Calculated electron affinity, energy above the bulk, band gap and ionisation energy of sheets that contain bromine

Calculations with rev-vdW-DF2 in VASP were carried out for 14 sheets that contain bromine, and the resulting electron affinity, energy above the bulk, band gap and ionisation energy are tabulated below.

| crystal | form | electron affinity (eV) | energy above the bulk (J/m²) | band gap (eV) | ionisation energy (eV) |
|---|---|---|---|---|---|
| CoNiBr4 | single layer | 5.95 | 0.24 | 0.0 | 6.0 |
| CrFeBr6 | single layer | 6.37 | 0.23 | 0.2 | 6.5 |
| Cu2ReBr6 | 2 layers | 5.44 | 0.27 | 0.3 | 5.7 |
| CrSBr | 2 layers | 5.54 | 0.24 | 0.3 | 5.9 |
| MoBr2O2 | single layer | 5.92 | 0.20 | 1.1 | 7.0 |
| CrBr3 | 3 layers | 4.94 | 0.24 | 1.4 | 6.3 |
| AuBr | 4 layers | 4.07 | 0.26 | 1.4 | 5.5 |
| SnPbBr4 | 2 layers | 4.48 | 0.18 | 2.2 | 6.7 |
| Al2InTlBr8 | single layer | 3.86 | 0.23 | 2.4 | 6.2 |
| PbBr2 | 4 layers | 4.52 | 0.16 | 2.5 | 7.0 |
| InBr3 | 2 layers | 4.79 | 0.19 | 2.6 | 7.3 |
| ZrPbBr6 | 3 layers | 4.45 | 0.17 | 2.6 | 7.0 |
| AlTlBr4 | single layer | 3.83 | 0.23 | 2.7 | 6.5 |
| PbBrF | single layer | 4.33 | 0.36 | 3.0 | 7.3 |

Crystals with a larger band gap are generally found to have a smaller electron affinity, although the trend is not followed in every case. The trend does not hold for InBr3 and AuBr: although InBr3 has the larger band gap of the two (2.6 eV against 1.4 eV), its electron affinity of 4.79 eV is larger than the 4.07 eV of AuBr. The same is observed for ZrPbBr6 relative to Al2InTlBr8: with 2.6 eV against 2.4 eV, the band gap of ZrPbBr6 is larger, and yet its electron affinity is larger, at 4.45 eV compared with 3.86 eV. At one end of the range lies CrFeBr6, whose electron affinity of 6.37 eV is the largest in the table. At the other end lies AlTlBr4, with 3.83 eV.